**Values of maximum zone-centre phonon frequency without LO shift, volume per atom and band gap for crystals that contain phosphorus**

Listed are 16 crystals that contain phosphorus with their maximum zone-centre phonon frequency without LO shift, volume per atom and band gap, each calculated with AM05 in VASP.

\begin{tabular}{lrrr}
\hline
crystal & max. phonon at Γ, no LO shift (cm⁻¹) & volume per atom (Å³) & band gap (eV) \\
\hline
BPO4 (I-4) & 1109 & 10.92 & 7.45 \\
B6P (R-3m) & 1060 & 8.67 & 2.41 \\
B3PN2 (I-4m2) & 1038 & 7.58 & 1.09 \\
HfPN3 (Amm2) & 1101 & 14.18 & 0.81 \\
Ga3CuP2S2 (P-4m2) & 382 & 19.28 & 0.76 \\
Ga3CuP2Se2 (P-4m2) & 362 & 20.88 & 0.49 \\
Al4SbP3 (P-43m) & 403 & 22.51 & 0.49 \\
Al2SbP (R3m) & 412 & 24.72 & 0.41 \\
Ga3CuP2Te2 (P-4m2) & 339 & 23.37 & 0.32 \\
SrPbPBr (Pmm2) & 277 & 41.66 & 0.16 \\
In3Sb2P (Imm2) & 297 & 31.54 & 0.00 \\
CaPbPBr (Pmm2) & 292 & 38.58 & 0.00 \\
La2Be3P4 (P-6m2) & 717 & 21.74 & 0.00 \\
In4Sb3P (P-43m) & 270 & 32.42 & 0.00 \\
Al2PN (P3m1) & 642 & 14.95 & 0.00 \\
YP (rock salt) & 255 & 21.99 & 0.00 \\
\hline
\end{tabular}

The maximum zone-centre phonon frequency without LO shift of BPO4, 1109 cm⁻¹, is the highest in the table, and that of YP, 255 cm⁻¹, is the lowest. A larger volume per atom mostly goes with a lower maximum zone-centre phonon frequency without LO shift. The tendency does not hold for In3Sb2P and YP: the volume per atom of In3Sb2P is larger (31.54 Å³ against 21.99 Å³), but its maximum zone-centre phonon frequency without LO shift, 297 cm⁻¹, is higher than that of YP, 255 cm⁻¹. La2Be3P4 and YP have nearly the same volume per atom, 21.74 Å³ and 21.99 Å³, but clearly different values of maximum zone-centre phonon frequency without LO shift, 717 cm⁻¹ and 255 cm⁻¹. The series Ga3CuP2S2 382 cm⁻¹, Ga3CuP2Se2 362 cm⁻¹, Ga3CuP2Te2 339 cm⁻¹ changes one element down a group, and the maximum zone-centre phonon frequency without LO shift decreases at each step.

As is usual for AM05, the calculated band gaps tend to be smaller than measured ones. These calculations say nothing about whether all the crystals can be made. Some of them exist only on paper.